Calculated values of mean nearest-neighbour distance, work function and density of states near the Fermi level are given below for 15 films that contain gallium. All calculations used PBEsol and were run in the unnamed plane-wave code.

| crystal | crystal structure | film | mean nearest-neighbour distance (Å) | work function (eV) | DOS within 0.2 eV of the Fermi level (states/eV per atom) |
|---|---|---|---|---|---|
| Zr2Ga(100) | I4/mcm | 9.9 Å | 2.74 | 3.2 | 1.018 |
| HfGaNi(10-10) | P-62m | 11.8 Å | 2.52 | 4.1 | 0.582 |
| Al2GaCo3(110) | P4/mmm | 4.0 Å | 2.46 | 4.8 | 1.498 |
| Li2Ga(010) | Cmcm | 4.7 Å | 2.65 | 3.3 | 0.514 |
| Ti4GaTl(10-10) | – | 8 Å, Tl at the surface | 2.57 | 4.1 | 1.334 |
| Y3Ga3Ni2Pt4(10-10) | – | 11 Å, Ni at the surface | 2.58 | 3.5 | 0.578 |
| GaMo4S8(001) | F-43m | 14.5 Å | 2.31 | 5.0 | 0.521 |
| Zn3Ga3CuAu2(10-10) | – | 12 Å, Cu at the surface | 2.55 | 4.6 | 0.379 |
| GaIn(110) | CsCl type | 7.5 Å | 3.03 | 4.1 | 0.470 |
| Sc3Ga2In5N10(010) | – | 8 Å, Ga at the surface | 2.15 | 4.9 | 0.241 |
| MnGa2Ni4Re(100) | – | 8 Å, Re at the surface | 2.46 | 5.0 | 1.022 |
| MnGaNi2(100) | – | 8 Å, Mn at the surface | 2.44 | 4.6 | 0.753 |
| AlGa5Pt6(110) | – | 10 Å, Al at the surface | 2.51 | 4.6 | 0.381 |
| Ti2GaIn4(100) | – | 10 Å, Ga at the surface | 2.81 | 4.0 | 0.873 |
| ThGa4Co(110) | Cmcm | 8.0 Å | 2.50 | 3.8 | 0.618 |

Al2GaCo3(110) shows the highest density of states near the Fermi level in the table, at 1.498 states/eV per atom, whilst Sc3Ga2In5N10(010) shows the lowest, at 0.241 states/eV per atom. The density of states near the Fermi level shows no clear dependence on the work function in these results.